Computed minimum optical phonon frequency and density of states near the Fermi level for crystals that contain gallium

The table lists the minimum optical phonon frequency and density of states near the Fermi level of 10 crystals that contain gallium, calculated with PBEsol in GPAW.

```
crystal	structure	min. optical phonon at Γ (cm⁻¹)	DOS within 0.2 eV of the Fermi level (states/eV per atom)
BaGa2H2	P-3m1	102	0.057
GaBSb2	P3m1	47	0.100
Ga2Cu	P4/mmm	72	0.261
VGaC2	P3m1	65	0.275
Li2GaPd	F-43m	156	0.361
Ga2Ge	I4/mcm	-27	0.389
ScGa4Mo2	I4/mmm	93	0.485
VGa	Cmcm	29	0.603
Y2GaAg	P4/mmm	96	0.656
GaPt2Re	Heusler	61	1.141
```

In the table, the highest minimum optical phonon frequency belongs to Li2GaPd (156 cm⁻¹) and the lowest minimum optical phonon frequency to Ga2Ge (-27 cm⁻¹). The density of states near the Fermi level does not follow the minimum optical phonon frequency in any clear way here. A negative entry in the table of phonon frequencies stands for an imaginary frequency and indicates that the structure is unstable in this form.